Films that contain iron: calculated mean nearest-neighbour distance and surface energy

For this part of the work we calculated the mean nearest-neighbour distance and surface energy of 9 films that contain iron, using EAM as implemented in LAMMPS 22 Jul 2025, and the results are collected in the table below.

\begin{tabular}{lrrrr}
\hline
crystal & crystal structure & film & mean nearest-neighbour distance (Å) & surface energy (J/m²) \\
\hline
Fe2CoAu(110) & Pmmm & 4.3 Å & 2.51 & 1.447 \\
Fe2CoCu(110) & Pmmm & 8.3 Å & 2.49 & 1.496 \\
FePd3(111) & Cu3Au type & 6.7 Å & 2.67 & 1.565 \\
FeCu(11-20) & R-3m & 6.2 Å & 2.50 & 1.704 \\
Fe3CoNiPd(010) & Amm2 & 7.3 Å & 2.50 & 1.724 \\
Fe2Co(100) & Fmmm & 7.0 Å & 2.44 & 1.892 \\
FeNi6(100) & C2/m & 4.1 Å & 2.45 & 1.955 \\
FeCo(11-20) & R-3m & 8.7 Å & 2.47 & 2.016 \\
FeCo4(110) & I4/mmm & 3.5 Å & 2.48 & 2.041 \\
\hline
\end{tabular}

The highest surface energy in the table belongs to FeCo4(110) (2.041 J/m²), and the lowest to Fe2CoAu(110) (1.447 J/m²). In most cases, the crystals whose surface energy is higher are those whose mean nearest-neighbour distance is smaller. Against this trend, FeCo4(110) combines a higher surface energy than Fe2Co(100) (2.041 J/m² versus 1.892 J/m²) with a mean nearest-neighbour distance that is larger (2.48 Å versus 2.44 Å).